# Calculated longitudinal speed of sound, elastic constant C33, transverse speed of sound and minimum optical phonon frequency of crystals of space group P6_3mc

Listed here are the longitudinal speed of sound, elastic constant C33, transverse speed of sound and minimum optical phonon frequency of 11 crystals of space group P6_3mc, each value calculated with MACE-MPA-0 in MACE.

<table>
<tr><th>crystal</th><th>longitudinal speed of sound (km/s)</th><th>C33 (GPa)</th><th>transverse speed of sound (km/s)</th><th>min. optical phonon at Γ (cm⁻¹)</th></tr>
<tr><td>La7Co3</td><td>3.01</td><td>61.23</td><td>1.5</td><td>12.19</td></tr>
<tr><td>LiZnGe</td><td>3.81</td><td>38.98</td><td>1.9</td><td>59.35</td></tr>
<tr><td>LuPdGe</td><td>4.01</td><td>127.07</td><td>2.0</td><td>83.67</td></tr>
<tr><td>SrIn2SbP</td><td>3.60</td><td>60.11</td><td>2.0</td><td>27.93</td></tr>
<tr><td>Zn2CuO3</td><td>5.47</td><td>176.54</td><td>2.3</td><td>35.39</td></tr>
<tr><td>VGaC2</td><td>7.09</td><td>238.63</td><td>3.5</td><td>77.79</td></tr>
<tr><td>TaCrAlC</td><td>6.34</td><td>351.00</td><td>3.7</td><td>67.71</td></tr>
<tr><td>CrAlMoC</td><td>7.01</td><td>339.59</td><td>3.9</td><td>75.36</td></tr>
<tr><td>TiMoSiC</td><td>7.01</td><td>193.09</td><td>4.0</td><td>78.90</td></tr>
<tr><td>MoSiC2</td><td>7.35</td><td>303.16</td><td>4.1</td><td>80.56</td></tr>
<tr><td>TiAlMoC</td><td>7.70</td><td>329.29</td><td>4.3</td><td>80.73</td></tr>
</table>

In most pairs of crystals, the one with the higher longitudinal speed of sound also has the higher minimum optical phonon frequency. The tendency does not hold for VGaC2 and LuPdGe. The longitudinal speed of sound of VGaC2 is higher (7.09 km/s against 4.01 km/s), but its minimum optical phonon frequency (77.79 cm⁻¹) is lower than that of LuPdGe (83.67 cm⁻¹).